## The product of resistivity and mean free path and density of crystals that contain tellurium

Here I collect 10 crystals that contain tellurium and give their product of resistivity and mean free path and density, each calculated with PBE using VASP.

\begin{tabular}{lrrr}
\hline
crystal & structure & resistivity × mean free path (×10⁻¹⁶ Ω m²) & density (g/cm³) \\
\hline
IrTe2 & CdI2 type & 13.7 & 9.77 \\
PtTe2 & C2/m & 19.2 & 9.64 \\
PtTe2 & CdI2 type & 19.4 & 9.63 \\
CoPtTe2 & R-3m & 15.5 & 9.37 \\
PdPtTe4 & C2/m & 17.2 & 8.81 \\
RhTe2 & CdI2 type & 13.2 & 7.98 \\
LaTe & rock salt & 13.9 & 6.49 \\
InTe & rock salt & 12.2 & 6.48 \\
MnTe & rock salt & 13.7 & 6.34 \\
TiTe2 & CdI2 type & 25.4 & 5.98 \\
\hline
\end{tabular}

Of all the crystals here, TiTe2 has the largest product of resistivity and mean free path (25.4 ×10⁻¹⁶ Ω m²), while InTe has the smallest (12.2 ×10⁻¹⁶ Ω m²). The product of resistivity and mean free path and the density do not appear to be related in any clear way here. Compare IrTe2 with LaTe. With 13.7 ×10⁻¹⁶ Ω m² and 13.9 ×10⁻¹⁶ Ω m², the two are almost alike in product of resistivity and mean free path, yet the density is 9.77 g/cm³ for IrTe2 and 6.49 g/cm³ for LaTe.